### Table of surface energy, electron affinity and band gap for films that contain silver

The table lists the surface energy, electron affinity and band gap of 7 films that contain silver, calculated with PBE in GPAW 26.7.0 with local orbitals.

| crystal | crystal structure | film | surface energy (J/m²) | electron affinity (eV) | band gap (eV) |
|---|---|---|---|---|---|
| AgIO4(110) | I-42m | 11.1 Å | 0.197 | 6.14 | 0.546 |
| AlAgSeS(010) | Cc | 4.2 Å | 0.317 | 3.28 | 2.851 |
| TlAgSe(010) | Pnma | 7.0 Å | 0.244 | 3.62 | 1.112 |
| CuAgCl2(11-20) | P3m1 | 5.9 Å | 0.097 | 3.91 | 1.415 |
| AgSbTeSe(11-20) | P3m1 | 8.5 Å | 0.279 | 4.24 | 0.862 |
| AgBr(001) | rock salt | 8.8 Å | 0.206 | 4.52 | 0.910 |
| Li3AgBrCl3(100) | I4mm | 12.9 Å | 0.194 | 3.06 | 2.521 |

Electron affinity and band gap tend to move in opposite directions, a larger electron affinity mostly paired with a smaller band gap. One exception is AlAgSeS(010). Its electron affinity is larger than that of Li3AgBrCl3(100), 3.28 eV against 3.06 eV, but its band gap is larger, 2.851 eV against 2.521 eV.